**Computed minimum optical phonon frequency, lattice parameter a and maximum zone-centre phonon frequency without LO shift for crystals of space group P-4m2**

Using GPAW 26.7.0 at the WC level, we calculated the minimum optical phonon frequency, lattice parameter a and maximum zone-centre phonon frequency without LO shift of 8 crystals of space group P-4m2. The table summarizes the results.

```
crystal,min. optical phonon at Γ (cm⁻¹),a (Å),"max. phonon at Γ, no LO shift (cm⁻¹)"
Al2SbAs,73.54,4.186,356
KInSe2,35.30,4.189,218
InCuSe2,49.35,4.104,208
GaBP2,159.20,3.486,670
Cd2TeSe,36.19,4.445,170
InAgSe2,30.65,4.206,205
GaAlSb2,55.51,4.341,324
LiInSe2,56.93,4.132,356
```

The largest lattice parameter a belongs to Cd2TeSe (4.445 Å), the smallest to GaBP2 (3.486 Å). A higher maximum zone-centre phonon frequency without LO shift mostly goes with a smaller lattice parameter a. The trend does not hold for Al2SbAs and InCuSe2. Although the maximum zone-centre phonon frequency without LO shift of Al2SbAs is higher (356 cm⁻¹ versus 208 cm⁻¹), its lattice parameter a, 4.186 Å, is larger than that of InCuSe2, 4.104 Å.